Outward shift of the neighbours and maximum shift of a host atom in a set of point defects in crystals that contain silicon

This brief collects calculated values of outward shift of the neighbours and maximum shift of a host atom for 13 point defects in crystals that contain silicon. All calculations were done with MACE-MPA-0 in MACE 0.3.16.

| crystal | crystal structure | defect | mean outward shift of neighbours (Å) | max. shift of a host atom (Å) |
|---|---|---|---|---|
| SiC | wurtzite | C vacancy, cell of 47 atoms | -0.05 | 0.06 |
| SiGe3Sn2N8 | R3m | Sn-on-Ge antisite, cell of 28 atoms | 0.09 | 0.10 |
| CoSi | P2_13 | Co-on-Si antisite, cell of 32 atoms | 0.00 | 0.12 |
| SiGe5N8 | Pm | N vacancy (site 4 of 8), cell of 27 atoms | -0.11 | 0.13 |
| HfTi2WSi8 | Pm | Si vacancy (site 3 of 8), cell of 23 atoms | 0.00 | 0.17 |
| SiSn | R3m | Si-on-Sn antisite (site 3 of 5), cell of 30 atoms | -0.19 | 0.24 |
| Si7Ge3 | Cm | Ge vacancy (site 3 of 3), cell of 29 atoms | -0.29 | 0.31 |
| ZrSiC2 | P6_3mc | C vacancy (4-fold site), cell of 31 atoms | 0.02 | 0.32 |
| SiGeO4 | P-42_1m | O vacancy (next to 1 Ge and 2 Si), cell of 23 atoms | 0.04 | 0.35 |
| SiGe3 | P6_3mc | Si vacancy, cell of 31 atoms | -0.25 | 0.43 |
| ZrHfSi2O8 | I-4m2 | Zr-on-Si antisite (site 2 of 2), cell of 36 atoms | 0.22 | 0.52 |
| SiO2 | C222_1 | Si vacancy, cell of 35 atoms | -0.06 | 0.73 |
| TiSiO4 | P2 | Ti vacancy (site 2 of 2), cell of 35 atoms | -0.21 | 0.88 |

The maximum shift of a host atom does not follow the outward shift of the neighbours in any clear way across this set. The outward shift of the neighbours is largest for the Zr-on-Si antisite in ZrHfSi2O8 and smallest for the Ge vacancy in Si7Ge3, with values of 0.22 Å and -0.29 Å.